This section treats 7 oxygen-doped crystals that contain nitrogen. The table gives their distance to the site's neighbours and change in volume per atom, each computed with MACE-MPA-0+D3(BJ) in MACE.

| crystal | crystal structure | defect | mean distance to neighbours (Å) | change in volume (%) |
|---|---|---|---|---|
| Sc2GaInN4 | Pmm2 | O-doped, cell of 32 atoms | 2.3216 | 0.6 |
| Al2Ga2P3N | C2 | O-doped, cell of 32 atoms | 2.1101 | 0.4 |
| Si3N4 | P6_3/m | O-doped, cell of 42 atoms | 1.8041 | 0.4 |
| Si5GeN8 | Pm | O-doped, cell of 42 atoms | 1.8340 | 0.3 |
| ScAlN2 | C2/m | O-doped, cell of 32 atoms | 2.2137 | -0.3 |
| Sc5InN6 | P2/m | O-doped, cell of 24 atoms | 2.2761 | -0.5 |
| YScAlN3 | P3m1 | O-doped, cell of 24 atoms | 2.3142 | -0.8 |

Across the table, the change in volume per atom and the distance to the site's neighbours vary without a recognizable pattern. Among these crystals, O-doped Sc2GaInN4 has the largest change in volume per atom, 0.6 %, and O-doped YScAlN3 the smallest, -0.8 %. A mean change in volume per atom of -0.2 % characterizes the 4 crystals that contain scandium, compared with 0.4 % for the others.